# Computed mean nearest-neighbour distance and minimum direct gap for crystals of space group P3m1

We calculated the mean nearest-neighbour distance and minimum direct gap of 9 crystals of space group P3m1. The method was PBEsol, and the runs were done in VASP 6.6.1. The mean atomic mass is the exception among the columns. It follows from the formula alone.

| crystal | mean atomic mass (u) | mean nearest-neighbour distance (Å) | minimum direct gap (eV) |
|---|---|---|---|
| La3LuO6 | 68.77 | 2.3383 | 3.914 |
| Ti3GeO8 | 28.69 | 1.7755 | 3.512 |
| Sc2AlInN4 | 35.97 | 2.0219 | 1.720 |
| LuCuPI | 99.10 | 2.4117 | 1.555 |
| Y2AlGa3N6 | 41.50 | 2.1806 | 1.402 |
| AlGa7P8 | 47.68 | 2.3535 | 1.342 |
| MgCd5S6 | 64.89 | 2.5045 | 1.280 |
| Mg3SbP | 45.13 | 2.6972 | 0.711 |
| AlIn2BN4 | 40.43 | 1.8517 | 0.538 |

Mg3SbP has the largest mean nearest-neighbour distance here, 2.6972 Å. Ti3GeO8 has the smallest, 1.7755 Å. Put the mean nearest-neighbour distance next to the mean atomic mass. Where the mean nearest-neighbour distance is larger, the mean atomic mass is mostly higher as well. Not every pair follows this. For Mg3SbP, the mean nearest-neighbour distance is 2.6972 Å, above the 2.3383 Å of La3LuO6. But the mean atomic mass of Mg3SbP is 45.13 u, which is lower than the 68.77 u of La3LuO6.